With SevenNet, the mean nearest-neighbour distance, formation energy and minimum optical phonon frequency were computed at the SevenNet-l3i5 level for 8 crystals of space group C2, which are collected in the following table. Unlike the other columns, the mean atomic mass is determined by the composition alone and does not come from the calculations.

```
crystal       mean atomic mass (u)  mean nearest-neighbour distance (Å)  formation energy (eV/atom)  min. optical phonon at Γ (cm⁻¹)
Na6TaNbO16                      28                               1.7757                      -1.326                            -44.3
AlInHgTe2Se2                   108                               2.5840                      -0.463                             33.1
Li4IrRuO6                       35                               2.0628                      -1.443                            105.8
MgSi2SnO7                       28                               1.7169                      -2.463                             90.3
CrSiPb                          96                               2.4764                       0.266                             34.5
LuScSi2O7                       35                               1.7355                      -3.220                            117.5
K4IrRuO6                        45                               2.2340                      -1.092                             52.1
Zn2CuO3                         40                               1.9793                      -1.038                             48.5
```

The highest minimum optical phonon frequency in the table is found for LuScSi2O7 (117.5 cm⁻¹), the lowest for Na6TaNbO16 (-44.3 cm⁻¹). Crystals with a higher minimum optical phonon frequency tend to have a lower formation energy. One deviation is found for CrSiPb and Na6TaNbO16. The minimum optical phonon frequency is 34.5 cm⁻¹ for CrSiPb and -44.3 cm⁻¹ for Na6TaNbO16, while the formation energy is 0.266 eV/atom and -1.326 eV/atom, so the formation energy of CrSiPb is higher despite its higher minimum optical phonon frequency. Imaginary frequencies are reported as negative numbers in this table. Where such a value appears, the structure is not stable in this form.